# Results for films with (0001) faces: work function, density of states near the Fermi level and mean nearest-neighbour distance

The table lists the work function, density of states near the Fermi level and mean nearest-neighbour distance of 15 films with (0001) faces, calculated with PBE in Quantum ESPRESSO 7.5.

```
crystal	crystal structure	film	work function (eV)	DOS within 0.2 eV of the Fermi level (states/eV per atom)	mean nearest-neighbour distance (Å)
NbAlC2(0001)	–	9 Å, Al at the surface	4.963	0.275	2.13
Tl(0001)	hcp	11.1 Å	3.424	0.472	3.39
Cu3Sn(0001)	P6_3/mmc	4.3 Å	4.371	0.499	2.63
Pb(0001)	hcp	5.8 Å	3.659	0.501	3.35
TaWSi4(0001)	–	9 Å, W at the surface	4.573	0.593	2.55
CoCuAg(0001)	–	13 Å, Ag at the surface	4.810	0.857	2.52
Hf(0001)	hcp	22.7 Å	4.384	1.015	3.07
ZnPd3(0001)	P6_3/mmc	9.0 Å	4.871	1.049	2.72
FeCo2(0001)	CdI2 type	18.5 Å	4.993	1.175	2.49
Ru(0001)	hcp	8.6 Å	5.014	1.263	2.60
CuRu(0001)	–	8 Å, Ru at the surface	5.515	1.394	2.52
ScHf3(0001)	P6_3/mmc	7.6 Å	4.143	1.887	3.06
La3Y(0001)	P6_3/mmc	6.0 Å	3.234	1.903	3.48
TaCo3(0001)	R-3m	4.2 Å	4.743	1.927	2.44
Ti3Sn(0001)	–	7 Å, Sn at the surface	4.202	2.031	2.87
```

- A larger work function generally goes with a smaller mean nearest-neighbour distance.
- An exception is Ru(0001). With a larger work function than TaCo3(0001) (5.014 eV and 4.743 eV), it has the larger mean nearest-neighbour distance (2.60 Å and 2.44 Å).
- The mean nearest-neighbour distance ranges from 2.13 Å for NbAlC2(0001) to 3.48 Å for La3Y(0001).